Below are the minimum direct gap and density of 9 crystals that contain zinc. They come from PBEsol calculations in GPAW 26.7.0.

```json
[
  {"crystal": "K6ZnS4", "structure": "P6_3mc", "minimum direct gap (eV)": 2.063, "density (g/cm³)": 2.32},
  {"crystal": "Cs3ZnBr5", "structure": "I4/mcm", "minimum direct gap (eV)": 3.729, "density (g/cm³)": 4.21},
  {"crystal": "Mg2ZnO3", "structure": "I4/mmm", "minimum direct gap (eV)": 3.345, "density (g/cm³)": 4.72},
  {"crystal": "ZnIn2S4", "structure": "spinel", "minimum direct gap (eV)": 1.387, "density (g/cm³)": 4.75},
  {"crystal": "ZnBeSe2", "structure": "R3m", "minimum direct gap (eV)": 2.239, "density (g/cm³)": 4.91},
  {"crystal": "Zn2BeSe3", "structure": "I-4m2", "minimum direct gap (eV)": 1.925, "density (g/cm³)": 5.09},
  {"crystal": "Zn3CdSe3S", "structure": "R3m", "minimum direct gap (eV)": 1.104, "density (g/cm³)": 5.25},
  {"crystal": "ZnCu2SiSe4", "structure": "I-42m", "minimum direct gap (eV)": 0.364, "density (g/cm³)": 5.34},
  {"crystal": "ZnPbTe2", "structure": "R3m", "minimum direct gap (eV)": 1.403, "density (g/cm³)": 6.19}
]
```

A trend links the two properties. When the minimum direct gap is larger, the density is usually lower. Compare Mg2ZnO3 with K6ZnS4. The minimum direct gap of Mg2ZnO3 is larger, at 3.345 eV against 2.063 eV. But its density is higher, at 4.72 g/cm³ against 2.32 g/cm³.